### Density of states near the Fermi level and defect formation energy for magnesium vacancies

The data set covers 9 magnesium vacancies. Their density of states near the Fermi level and defect formation energy are computed values, from PBEsol calculations run in VASP 6.6.1.

| crystal | crystal structure | defect | DOS within 0.4 eV of the Fermi level (states/eV per atom) | defect formation energy (eV) |
|---|---|---|---|---|
| Mg3MnZn2O6 | P3m1 | Mg vacancy (site 1 of 3), cell of 35 atoms | 0.1 | 5.6 |
| Mg5TeS4 | R-3m | Mg vacancy (site 2 of 3), cell of 29 atoms | 0.2 | 2.7 |
| Mg2AgPt | P4/mmm | Mg vacancy, cell of 31 atoms | 0.3 | 2.1 |
| Mg3Sb2P4 | P-43m | Mg vacancy, cell of 35 atoms | 0.3 | 2.1 |
| MgAl2 | cubic Laves | Mg vacancy, cell of 47 atoms | 0.4 | 1.4 |
| SrCa3Mg8 | P3m1 | Mg vacancy (site 4 of 4), cell of 35 atoms | 0.7 | 1.1 |
| Mg3Cu5 | C222 | Mg vacancy (next to 8 Cu and 4 Mg), cell of 31 atoms | 0.3 | 0.8 |
| BaMg2 | P6_3/mmc | Mg vacancy (12-fold site), cell of 35 atoms | 0.9 | 0.7 |
| CaMg14Mn | Amm2 | Mg vacancy (site 6 of 7), cell of 31 atoms | 0.5 | 0.7 |

On the whole, density of states near the Fermi level and defect formation energy move in opposite directions: where the density of states near the Fermi level is higher, the defect formation energy tends to be lower. The Mg vacancy in MgAl2 and the Mg vacancy in Mg3Cu5 go against this tendency. The density of states near the Fermi level of the Mg vacancy in MgAl2 is higher (0.4 states/eV per atom compared with 0.3 states/eV per atom), but its defect formation energy, at 1.4 eV, is higher than the 0.8 eV of the Mg vacancy in Mg3Cu5. Every defect in this data set is neutral, and the energies assume that atoms are exchanged with the pure elements.